**Table of volume per atom and band gap for crystals of space group P2_1/c**

This table contains 10 crystals of space group P2_1/c together with their volume per atom and band gap. None of the values were taken from elsewhere, since I calculated all of them with optB88-vdW in CP2K.

<table>
<tr><th>crystal</th><th>volume per atom (Å³)</th><th>band gap (eV)</th></tr>
<tr><td>LiH2NO3</td><td>10.1</td><td>2.88</td></tr>
<tr><td>TaAsO</td><td>15.7</td><td>0.00</td></tr>
<tr><td>PdIrGe2</td><td>16.7</td><td>0.00</td></tr>
<tr><td>OsSbS</td><td>19.4</td><td>0.99</td></tr>
<tr><td>PdSe2</td><td>22.6</td><td>0.00</td></tr>
<tr><td>KAuCl4</td><td>27.4</td><td>1.06</td></tr>
<tr><td>LiScI2N2</td><td>28.2</td><td>0.00</td></tr>
<tr><td>AsCl5</td><td>28.2</td><td>0.96</td></tr>
<tr><td>RbAuCl4</td><td>29.2</td><td>1.03</td></tr>
<tr><td>PtI2</td><td>33.4</td><td>0.87</td></tr>
</table>

Comparing the band gap with the volume per atom, I did not see a consistent pattern in these crystals.